### Sheets that contain tin and their mean nearest-neighbour distance and band gap

The table lists the mean nearest-neighbour distance and band gap of 8 sheets that contain tin. All values were calculated with PW91 in VASP.

| crystal | mean nearest-neighbour distance (Å) | band gap (eV) |
|---|---|---|
| GeSn3O4 | 2.1636 | 2.64 |
| SrSn3O4 | 2.2267 | 1.90 |
| CdSn3O4 | 2.2321 | 1.72 |
| Sn3PbO4 | 2.2468 | 2.62 |
| TaSnSeS3 | 2.4999 | 0.00 |
| TiSnSe4 | 2.6160 | 0.00 |
| HfSnSe4 | 2.7042 | 0.00 |
| SnTeS | 2.7550 | 0.00 |

As a rule, a larger mean nearest-neighbour distance goes with a smaller band gap in this table. An exception is Sn3PbO4. Its mean nearest-neighbour distance of 2.2468 Å is larger than the 2.2267 Å of SrSn3O4. Its band gap of 2.62 eV is larger than the 1.90 eV of SrSn3O4.